**Crystals that contain vanadium: minimum direct gaps**

The table lists the minimum direct gaps of 6 crystals that contain vanadium, calculated with HSEsol in the unnamed code. The geometries were not optimised in these runs but taken from relaxations performed with r2SCAN. The mean atomic mass is not a calculated result but follows directly from the chemical formula.

```
crystal,structure,minimum direct gap (eV),mean atomic mass (u)
TaVO5,P2_1/m,3.31,45
Ta3VO10,Amm2,3.44,54
Na3VO4,I-42m,5.73,23
VCoSi,half-Heusler,1.96,46
VAg3O4,I-42m,2.24,55
VCu3O4,I-42m,1.94,38
```

The minimum direct gap ranges from 1.94 eV for VCu3O4 to 5.73 eV for Na3VO4. Within this set, the minimum direct gap shows no consistent dependence on the mean atomic mass.